Below are 8 crystals of space group P4/mmm that contain indium with their lattice parameter a and density, calculated with r2SCAN+SOC using the unnamed plane-wave code.

```
crystal   a (Å)  density (g/cm³)
YInF6    4.2553              3.4
Ti3In    3.2747              5.9
In5Ag    3.2642              7.8
Nb3In    3.4358              8.7
In2Ru    4.5535              8.7
InMo3    3.3295              9.8
In2CuIr  3.3645             12.0
Ta3In    3.4321             14.6
```

In this set, the lattice parameter a and the density seem to vary independently of each other. Compare Nb3In and Ta3In. Their lattice parameter a is nearly equal, 3.4358 Å and 3.4321 Å, while their density clearly differs, 8.7 g/cm³ and 14.6 g/cm³.